## Crystals that contain nitrogen and their calculated maximum zone-centre phonon frequency without LO shift, minimum optical phonon frequency and density

In a series of SevenNet calculations with SevenNet-0, the maximum zone-centre phonon frequency without LO shift, minimum optical phonon frequency and density were determined for 10 crystals that contain nitrogen, and the table summarizes the outcome. The mean atomic mass listed for each crystal follows from its formula alone and does not come from the calculations.

```
crystal          max. phonon at Γ, no LO shift (cm⁻¹)  mean atomic mass (u)  min. optical phonon at Γ (cm⁻¹)  density (g/cm³)
Sc2BN3 (P-3m1)                                 919.77                    24                           -610.4             4.45
Ca3BiN (Pm-3m)                                 272.76                    69                             79.3             4.79
La2Y2N3F3 (Pm)                                 579.85                    55                             39.9             5.30
Nb4CN3 (Pmmm)                                  589.70                    53                           -127.9             7.92
Nb3MoN4 (P-6m2)                                576.94                    54                             63.8             8.27
TiTaNbN3 (Imm2)                                455.36                    61                           -121.0             9.54
TaCrN2 (P-6)                                   554.37                    65                             60.0            10.30
HfCrN2 (P-6m2)                                 621.46                    65                            -96.5            10.31
TaNbN2 (P-3m1)                                 554.97                    75                             72.4            11.41
TaWCN (R3m)                                    583.92                    98                             78.1            14.72
```

A general tendency emerges from the data, in that a higher mean atomic mass is usually found in crystals with a higher minimum optical phonon frequency. One pair that departs from this trend is Nb3MoN4 and HfCrN2. Although the minimum optical phonon frequency of Nb3MoN4 is higher (63.8 cm⁻¹ compared with -96.5 cm⁻¹), its mean atomic mass of 54 u is lower than the 65 u found for HfCrN2. The phonon frequencies are listed in the table below, and any negative value in it is to be read as an imaginary frequency. An imaginary frequency indicates that the structure, as computed, is not stable in this form.